The following table contains the volume per atom, density and formation energy of 7 crystals that contain carbon. None of the values are measured. They were obtained from calculations with r2SCAN in GPAW. The mean atomic mass is not a result of the calculations. It follows directly from the chemical formula.

```
crystal,structure,mean atomic mass (u),volume per atom (Å³),density (g/cm³),formation energy (eV/atom)
TiTaSiC,R3m,67.2,13.5,8.25,-0.615
Nb5MoC3N3,P3m1,53.2,10.8,8.20,-0.799
Nb2Ge3Pb4C3,P3m1,105.7,22.2,7.91,0.652
TiMoC2,R-3m,42.0,10.2,6.84,-0.568
Ge2Sn3C3,R3m,67.2,17.6,6.33,0.740
ZrVC2,C2/m,41.5,11.0,6.27,-0.664
RbSrCO3F,P-6m2,36.0,16.5,3.62,-2.612
```

Crystals with a higher density tend to have a higher mean atomic mass as well, although the relation is not strict. A case that does not fit is that of TiTaSiC and Nb2Ge3Pb4C3. The density is 8.25 g/cm³ for TiTaSiC and 7.91 g/cm³ for Nb2Ge3Pb4C3, and the mean atomic mass is 67.2 u and 105.7 u, so the crystal with the higher density here has the lower mean atomic mass. Nb2Ge3Pb4C3 has heavier atoms than TiTaSiC, yet it is less dense. The reason is the volume per atom, which is 22.2 Å³ for Nb2Ge3Pb4C3 against 13.5 Å³ for TiTaSiC. In this set, TiTaSiC stands at the top in density, with 8.25 g/cm³, and RbSrCO3F at the bottom, with 3.62 g/cm³.